**Calculated minimum direct gaps for crystals that contain sulfur**

For 9 crystals that contain sulfur, the minimum direct gaps were calculated with PBEsol+D3(BJ) in Quantum ESPRESSO, and the results are collected below. The crystal structures had been relaxed beforehand with a different method, PBE+D3(BJ). The mean atomic mass needs no calculation of the crystal, since it follows from the formula alone.

| crystal | minimum direct gap (eV) | mean atomic mass (u) |
|---|---|---|
| GaS (R-3m) | 1.301 | 50.9 |
| In4SeS3 (P3m1) | 0.543 | 79.3 |
| Al4SeS3 (P3m1) | 2.278 | 35.4 |
| Al4TeSe2S (P3m1) | 1.221 | 53.2 |
| GaInS2 (P-6m2) | 0.920 | 62.2 |
| Ga2In2Se3S (P3m1) | 0.314 | 79.8 |
| InS (C2/m) | 1.362 | 73.4 |
| Ga4TeSeS2 (P3m1) | 0.313 | 68.7 |
| GaIn3Se2S2 (R3m) | 0.495 | 79.5 |

The minimum direct gap and the mean atomic mass largely run against each other: a larger minimum direct gap usually comes with a lower mean atomic mass. In4SeS3 and Ga4TeSeS2 provide a counterexample. The minimum direct gap of In4SeS3 is larger (0.543 eV against 0.313 eV), but the mean atomic mass of In4SeS3 is higher (79.3 u against 68.7 u). InS and Al4TeSe2S also go against the tendency. With 1.362 eV for InS and 1.221 eV for Al4TeSe2S, InS has the larger minimum direct gap, and yet its mean atomic mass of 73.4 u is higher than that of Al4TeSe2S at 53.2 u. The mean minimum direct gap is 0.669 eV for the 5 crystals that contain gallium and 1.351 eV for those that do not. At 2.278 eV, the minimum direct gap of Al4SeS3 is the largest in the table. At the other end stands Ga4TeSeS2, whose minimum direct gap of 0.313 eV is the smallest.